Values of formation energy and band gap for 14 crystals that contain chlorine follow. They were calculated with PBEsol in VASP. The mean atomic mass is not calculated but follows from the formula.

| crystal | mean atomic mass (u) | formation energy (eV/atom) | band gap (eV) |
|---|---|---|---|
| Au4BrCl3 (P4/mmm) | 121.77 | 0.3404 | 0.0 |
| Bi2I2NCl (P-4m2) | 120.20 | 0.2604 | 0.0 |
| Fe2AsCl (P-6m2) | 55.52 | 0.0427 | 0.0 |
| FeAgAsCl (R3m) | 68.52 | −0.0725 | 0.0 |
| BiSeCl (Pnma) | 107.80 | −0.6680 | 1.6 |
| LiCuCl2 (P4/mmm) | 35.35 | −0.7780 | 1.4 |
| Cs2TlAgCl6 (P4/mmm) | 79.08 | −1.2596 | 0.0 |
| CsKAgSbCl6 (F-43m) | 61.43 | −1.2966 | 1.1 |
| Cs4NaLiSb2Cl12 (I4/mmm) | 61.52 | −1.5800 | 1.0 |
| Cs2ZnCl4 (P2_1/m) | 67.57 | −1.7386 | 4.5 |
| Rb2CaSnBrCl5 (Amm2) | 58.69 | −1.8134 | 2.5 |
| Cs2BaSnBr2Cl4 (I4/mmm) | 82.35 | −1.8232 | 3.1 |
| NaLiCl2 (R-3m) | 25.21 | −1.8419 | 5.5 |
| CsRb2Cl3 (P-3m1) | 68.37 | −1.9550 | 5.0 |

At 0.3404 eV/atom, the formation energy of Au4BrCl3 is the highest formation energy in the table. At −1.9550 eV/atom, that of CsRb2Cl3 is the lowest formation energy. On the whole, the formation energy is lower where the band gap is larger. The trend does not hold for BiSeCl and Cs4NaLiSb2Cl12. BiSeCl has the larger band gap, 1.6 eV against 1.0 eV, but its formation energy is higher, −0.6680 eV/atom against −1.5800 eV/atom.